## Crystals that contain gallium: elastic constant C12 and minimum optical phonon frequency

The table lists the elastic constant C12 and minimum optical phonon frequency of 8 crystals that contain gallium, calculated with PBEsol in VASP.

| crystal | C12 (GPa) | min. optical phonon at Γ (cm⁻¹) |
|---|---|---|
| Ga2CS (P3m1) | 63.2 | 99.1 |
| Ga2FePt (P4/mmm) | 186.5 | 82.5 |
| ScGaAsP (P3m1) | 49.8 | 49.1 |
| Ga2BSb3 (P3m1) | 36.1 | 39.2 |
| Ga2AsP (I-42d) | 54.9 | 82.6 |
| Al2GaInN4 (P-42m) | 143.1 | 152.9 |
| MgTiGaIr (F-43m) | 146.5 | 156.3 |
| GaCuSiSe4 (I-4) | 23.2 | 71.5 |

Crystals with a higher minimum optical phonon frequency mostly have a higher elastic constant C12 as well. The tendency does not hold for Ga2CS and Ga2FePt. Although Ga2CS has a higher minimum optical phonon frequency (99.1 cm⁻¹ against 82.5 cm⁻¹), its elastic constant C12 of 63.2 GPa is lower than the 186.5 GPa of Ga2FePt. The minimum optical phonon frequency ranges from 39.2 cm⁻¹ for Ga2BSb3 to 156.3 cm⁻¹ for MgTiGaIr. Whether all of these crystals can be made is not shown by such calculations. Some exist only on paper.